### Crystals of space group P6_3mc compared by mean nearest-neighbour distance and elastic constant C33

For 11 crystals of space group P6_3mc, the mean nearest-neighbour distance and elastic constant C33 listed here come from calculations with r2SCAN, carried out in the unnamed code.

```json
[
  {"crystal": "AlGaInN3", "mean nearest-neighbour distance (Å)": 1.943, "C33 (GPa)": 364},
  {"crystal": "TaSiC2", "mean nearest-neighbour distance (Å)": 1.961, "C33 (GPa)": 351},
  {"crystal": "Zn2CdO3", "mean nearest-neighbour distance (Å)": 1.993, "C33 (GPa)": 218},
  {"crystal": "AlGaInP3", "mean nearest-neighbour distance (Å)": 2.396, "C33 (GPa)": 176},
  {"crystal": "Ga2InAs3", "mean nearest-neighbour distance (Å)": 2.486, "C33 (GPa)": 148},
  {"crystal": "AlGaInAs3", "mean nearest-neighbour distance (Å)": 2.487, "C33 (GPa)": 147},
  {"crystal": "ZnS", "mean nearest-neighbour distance (Å)": 2.333, "C33 (GPa)": 147},
  {"crystal": "CdO", "mean nearest-neighbour distance (Å)": 2.195, "C33 (GPa)": 135},
  {"crystal": "La4CdS6O", "mean nearest-neighbour distance (Å)": 2.591, "C33 (GPa)": 132},
  {"crystal": "CdS", "mean nearest-neighbour distance (Å)": 2.545, "C33 (GPa)": 94},
  {"crystal": "Zn2CdTe3", "mean nearest-neighbour distance (Å)": 2.680, "C33 (GPa)": 92}
]
```

The elastic constant C33 and the mean nearest-neighbour distance tend to pull in opposite directions: where the elastic constant C33 is higher, the mean nearest-neighbour distance is usually smaller. The comparison between Ga2InAs3 and CdO breaks the pattern. The elastic constant C33 is 148 GPa for Ga2InAs3 and 135 GPa for CdO, but the mean nearest-neighbour distance of Ga2InAs3, 2.486 Å, is larger than the 2.195 Å found for CdO.